**Crystals that contain iron: volume per atom, formation energy and band gap on the k-point mesh**

VASP 6.6.1 was used with PBE+U to calculate volume per atom, formation energy and band gap on the k-point mesh. The calculations cover 18 crystals that contain iron. The table below gives the results. A gap below 0.1 eV counts as zero.

```
crystal       structure  volume per atom (Å³)  formation energy (eV/atom)  gap on the k-point mesh (eV)
GdFe4C4          P4_2/n                   9.8                       0.048                          0.00
EuHoFeGe2          C2/m                  21.9                      -0.548                          0.00
Na2Tl2Fe2O7       P-3m1                  16.7                      -1.166                          0.00
Fe3Cu3MoO8         R-3m                  13.7                      -1.318                          0.00
ZnFe8Ni3O16        Pmm2                  11.1                      -1.584                          2.16
Fe2NiMoO6            R3                  11.1                      -1.636                          1.43
Na3LiFe4O8         C2/m                  10.7                      -1.834                          2.13
FeCuPO4            Pnma                  13.8                      -1.894                          1.83
Na4VFe3O8          C2/m                  11.0                      -1.946                          1.33
CdFe2B2O7          R-3c                  14.3                      -2.132                          3.02
V4MnFeO12            C2                  14.7                      -2.265                          1.87
Sr3Fe2Ge4O14         C2                  13.8                      -2.447                          2.34
RbFeNiF6           C2/c                  15.8                      -2.692                          3.23
CsFeNiF6           Imma                  16.1                      -2.712                          3.22
BaFeSiO4           Pnma                  15.1                      -2.846                          3.00
Lu2YFe3O9        Cmc2_1                  12.4                      -2.917                          1.77
BaNa2Fe4F12          Cm                  14.2                      -2.918                          3.45
CsMnFeF6           Imma                  17.4                      -2.923                          1.44
```

As a rule, the band gap on the k-point mesh is smaller in crystals whose formation energy is higher. Compare CdFe2B2O7 with CsMnFeF6. The formation energy is -2.132 eV/atom for CdFe2B2O7 and -2.923 eV/atom for CsMnFeF6, so it is higher for CdFe2B2O7. The band gap on the k-point mesh is 3.02 eV for CdFe2B2O7 and 1.44 eV for CsMnFeF6, which is larger for CdFe2B2O7.

Whether each crystal can be made is not determined by calculations of this kind. Some are known only on paper.